Computed values: elastic constant C12 and minimum optical phonon frequency of crystals that contain carbon

The table below lists the elastic constant C12 and minimum optical phonon frequency of 7 crystals that contain carbon, all calculated with PET-OMat-S in UPET.

```
crystal    structure  C12 (GPa)  min. optical phonon at Γ (cm⁻¹)
Ti2Fe4GeC       R-3m     153.32                          -270.34
MoGe2C3       P6_3mc     119.02                            57.61
Nb2PbC      P6_3/mmc      73.70                            52.34
Ge4SnC3         P3m1      48.18                            58.22
BaHfCCl          R3m      47.28                            83.88
In2CS            R3m      44.70                            66.98
Ge3C             R3m      44.20                            87.86
```

The highest minimum optical phonon frequency belongs to Ge3C, at 87.86 cm⁻¹. At the other end sits Ti2Fe4GeC, whose minimum optical phonon frequency of -270.34 cm⁻¹ is the lowest in the table. One trend stands out: when the minimum optical phonon frequency is higher, the elastic constant C12 is in most cases lower. Not every pair follows it. Compare MoGe2C3 and Nb2PbC: the minimum optical phonon frequency of MoGe2C3 is 57.61 cm⁻¹, that of Nb2PbC is 52.34 cm⁻¹, but for the elastic constant C12 we find 119.02 GPa for MoGe2C3 and 73.70 GPa for Nb2PbC, so the elastic constant C12 of MoGe2C3 is higher. Even with almost the same minimum optical phonon frequency, 57.61 cm⁻¹ for MoGe2C3 and 58.22 cm⁻¹ for Ge4SnC3, these two crystals differ clearly in elastic constant C12, at 119.02 GPa and 48.18 GPa.

In this table, a negative phonon frequency stands for an imaginary frequency. An imaginary frequency tells us that the structure is not stable in this form.